### Calculated minimum direct gaps, crystals of space group Cm

The following table holds minimum direct gaps of 14 crystals of space group Cm, as computed with r2SCAN+rVV10 in VASP 6.6.1. Before these calculations, another method, PBE+D3(BJ), relaxes the crystal structures. Unlike the other columns, the mean atomic mass is read off the formula rather than computed.

```
crystal      minimum direct gap (eV)  mean atomic mass (u)
ScAl2BN4                       2.413                    21
Al3Se2S                        1.839                    45
Al6Se5S                        1.820                    49
GaB3PN3                        1.543                    22
Ga6Se5S                        1.307                    70
Ga5InSe4S2                     1.306                    70
CdSnS2                         1.148                    74
MoTeSe                         1.083                   101
Hf2SeS3                        1.010                    89
ZrSnSe3S                       0.875                    80
In6Se5S                        0.767                    93
Sc2Sb2Te5Se                    0.696                   105
GaB3SbN3                       0.416                    33
BiSbTe3                        0.242                   143
```

The table shows the minimum direct gap mostly running against the mean atomic mass: higher mean atomic mass, smaller minimum direct gap. Compare CdSnS2 with GaB3SbN3: the mean atomic mass of CdSnS2 is higher (74 u against 33 u), and still its minimum direct gap is larger, at 1.148 eV against 0.416 eV.